## Mean nearest-neighbour distance, density and minimum direct gap of crystals of three elements

Calculations with WC in GPAW gave mean nearest-neighbour distance, density and minimum direct gap for 10 crystals of three elements, as tabulated below. Unlike the other columns, mean atomic mass follows from the formula alone.

```
crystal	mean nearest-neighbour distance (Å)	mean atomic mass (u)	density (g/cm³)	minimum direct gap (eV)
LiZnSb (P6_3mc)	2.713	64.69	5.41	0.4
GaAlSb2 (R3m)	2.652	85.06	4.90	0.3
Mg2SeS (P-4m2)	2.487	39.91	2.73	2.7
AlIn3P4 (P-4m2)	2.480	61.92	4.29	1.1
LiGaSe2 (I-42d)	2.451	58.65	4.18	2.1
LiAlSe2 (I-42d)	2.436	47.97	3.45	2.9
FeTeSe (Pmn2_1)	2.403	87.47	7.96	0.8
Sc5InN6 (P2/m)	2.224	35.30	5.15	0.5
PbTiO3 (cubic perovskite)	2.124	60.61	8.33	1.6
CaTiO3 (cubic perovskite)	2.084	27.19	3.96	2.3
```

Of all entries, PbTiO3 shows the highest density and Mg2SeS the lowest: 8.33 g/cm³ against 2.73 g/cm³. In most pairs of crystals, the one with the larger minimum direct gap has the lower density. An exception: PbTiO3 has a minimum direct gap of 1.6 eV against 0.3 eV for GaAlSb2, so the larger value, but a density of 8.33 g/cm³ against 4.90 g/cm³, which is higher.